Surface energy and mean nearest-neighbour distance of films with (001) faces

For 9 films with (001) faces we calculated the surface energy and mean nearest-neighbour distance with MACE-MPA-0, using MACE, and the results are collected in the following table.

\begin{tabular}{lrrrr}
\hline
crystal & crystal structure & film & surface energy (J/m²) & mean nearest-neighbour distance (Å) \\
\hline
AlGaO3(001) & C2/m & 11.1 Å & 1.047 & 1.8045 \\
TiO2(001) & Pnma & 13.6 Å & 0.836 & 1.8718 \\
MgSn2O5(001) & Cmcm & 15.3 Å & 1.552 & 2.0162 \\
HfC(001) & rock salt & 4.6 Å & 1.986 & 2.2140 \\
TaP4(001) & C2/c & 5.5 Å & 0.755 & 2.2487 \\
PdSe2(001) & Pa-3 & 6.2 Å & 0.169 & 2.4527 \\
Fe(001) & bcc & 11.3 Å & 2.499 & 2.4741 \\
TiRuGe(001) & P4/nmm & 18.2 Å & 1.184 & 2.5936 \\
YbTe(001) & rock salt & 15.6 Å & 0.419 & 3.1137 \\
\hline
\end{tabular}

In this table the surface energy and the mean nearest-neighbour distance are not related in any clear way. Of the crystals in the table, YbTe(001) has the largest mean nearest-neighbour distance, at 3.1137 Å, and AlGaO3(001) has the smallest mean nearest-neighbour distance, at 1.8045 Å.